For 6 crystals of space group P-6m2 that contain germanium, lattice parameter a, maximum zone-centre phonon frequency without LO shift and density as calculated with r2SCAN using VASP 6.6.1.

```
crystal  a (Å)  max. phonon at Γ, no LO shift (cm⁻¹)  density (g/cm³)
SiGe      3.91                                   471            3.923
SiGe3     3.96                                   407            4.641
Ti2SiGe   3.56                                   397            4.661
CaAlGe    4.23                                   381            3.377
SrAlGe    4.29                                   361            4.072
BaAlGe    4.35                                   344            4.613
```

SiGe tops the table in maximum zone-centre phonon frequency without LO shift with 471 cm⁻¹, and BaAlGe comes last with 344 cm⁻¹. Where lattice parameter a is larger, maximum zone-centre phonon frequency without LO shift is mostly lower. An exception is SiGe: its lattice parameter a is larger than that of Ti2SiGe (3.91 Å against 3.56 Å), yet its maximum zone-centre phonon frequency without LO shift is higher (471 cm⁻¹ against 397 cm⁻¹). Going down the group in CaAlGe 381 cm⁻¹, SrAlGe 361 cm⁻¹, BaAlGe 344 cm⁻¹, maximum zone-centre phonon frequency without LO shift falls at every step.